Each row gives the calculated mean nearest-neighbour distance and maximum zone-centre phonon frequency without LO shift of one of 17 crystals that contain oxygen (rigid-ion Morse, LAMMPS).

| crystal | mean nearest-neighbour distance (Å) | max. phonon at Γ, no LO shift (cm⁻¹) |
|---|---|---|
| ZrO2 (fluorite) | 2.2053 | 713.97 |
| CaZnO2 (Pmmn) | 2.1443 | 616.98 |
| Ba2Sn3O8 (C2/m) | 2.1297 | 739.25 |
| CoO (rock salt) | 2.1214 | 292.18 |
| CaTiO3 (I4/mcm) | 2.0460 | 898.89 |
| MgO (zinc blende) | 1.9896 | 475.55 |
| MgCo4O5 (R3m) | 1.9833 | 665.55 |
| MnZn5O6 (Cm) | 1.9654 | 658.00 |
| Mg2Zn5O7 (R3m) | 1.9651 | 711.75 |
| ZrTiO4 (P2/c) | 1.9373 | 919.23 |
| Zn2SiO4 (Pbam) | 1.8600 | 901.96 |
| ZrGeO4 (P4/nbm) | 1.8421 | 941.60 |
| TiSi2SnO8 (Cmmm) | 1.8401 | 948.75 |
| Zn4SiGeO8 (I-4) | 1.7473 | 896.88 |
| SnSiO4 (F-43m) | 1.6621 | 1030.33 |
| TiSiO4 (P2) | 1.6501 | 1027.60 |
| SiO2 (P6_422) | 1.6012 | 1076.87 |

ZrO2 has the largest mean nearest-neighbour distance in the table, 2.2053 Å, and SiO2 the smallest, 1.6012 Å. Broadly, mean nearest-neighbour distance and maximum zone-centre phonon frequency without LO shift run opposite, so a larger mean nearest-neighbour distance usually means a lower maximum zone-centre phonon frequency without LO shift. Compare ZrO2 and MgO: the mean nearest-neighbour distance is 2.2053 Å against 1.9896 Å, so larger for ZrO2, but the maximum zone-centre phonon frequency without LO shift of ZrO2, 713.97 cm⁻¹, is higher than the 475.55 cm⁻¹ of MgO. Ba2Sn3O8 and CoO have nearly the same mean nearest-neighbour distance (2.1297 Å, 2.1214 Å) but clearly different maximum zone-centre phonon frequencies without LO shift (739.25 cm⁻¹, 292.18 cm⁻¹).